All 6 sheets that contain selenium in the table were run with vdW-DF-cx in SIESTA 5.4.2, and the columns give energy above the bulk, electron affinity and minimum direct gap.

```
crystal           form  energy above the bulk (J/m²)  electron affinity (eV)  minimum direct gap (eV)
InSe      single layer                         0.297                     4.3                    1.761
MoTeSe        4 layers                         0.448                     3.7                    1.238
GaInSe2       2 layers                         0.254                     4.7                    1.077
GeSnSe4   single layer                         0.318                     5.7                    0.447
Ge2SeS        3 layers                         0.597                     3.7                    1.110
MgIn2Se4  single layer                         0.288                     4.5                    0.801
```

Mostly, the crystals with a larger electron affinity show a smaller minimum direct gap. Compare InSe with Ge2SeS: InSe has the larger electron affinity, 4.3 eV against 3.7 eV, while its minimum direct gap of 1.761 eV is larger than the 1.110 eV of Ge2SeS. InSe has the largest minimum direct gap here (1.761 eV), and GeSnSe4 the smallest (0.447 eV).